Crystals of space group Cm: calculated minimum direct gaps

The table below lists the minimum direct gaps of 11 crystals of space group Cm, calculated with WC in GPAW. These calculations start from structures that had already been relaxed with r2SCAN. The mean atomic mass is derived from the formula alone and is included for reference.

\begin{tabular}{lrr}
\hline
crystal & minimum direct gap (eV) & mean atomic mass (u) \\
\hline
Sc2Cd3SnO8 & 1.19 & 48.1 \\
Si4PbC5 & 1.07 & 38.0 \\
Ga5InN6 & 1.21 & 45.6 \\
CaNbVO6 & 2.58 & 31.1 \\
AlGaInN3 & 1.25 & 42.3 \\
AlInS3 & 1.54 & 47.6 \\
AlInSe3 & 0.93 & 75.7 \\
Mg5PbSe3S3 & 2.46 & 55.2 \\
Cd5HgTe6 & 0.29 & 127.4 \\
Zr2TiGeO8 & 3.55 & 35.9 \\
AlInO3 & 2.13 & 38.0 \\
\hline
\end{tabular}

Zr2TiGeO8 tops the table for minimum direct gap with 3.55 eV, while Cd5HgTe6 comes last with 0.29 eV. On the whole, the mean atomic mass tends to fall as the minimum direct gap rises. For Mg5PbSe3S3 and Si4PbC5 the pattern is reversed: Mg5PbSe3S3 has the larger minimum direct gap (2.46 eV vs 1.07 eV) but the higher mean atomic mass (55.2 u vs 38.0 u). It should be borne in mind that calculations of this kind leave open whether each crystal can be made, as some exist only on paper.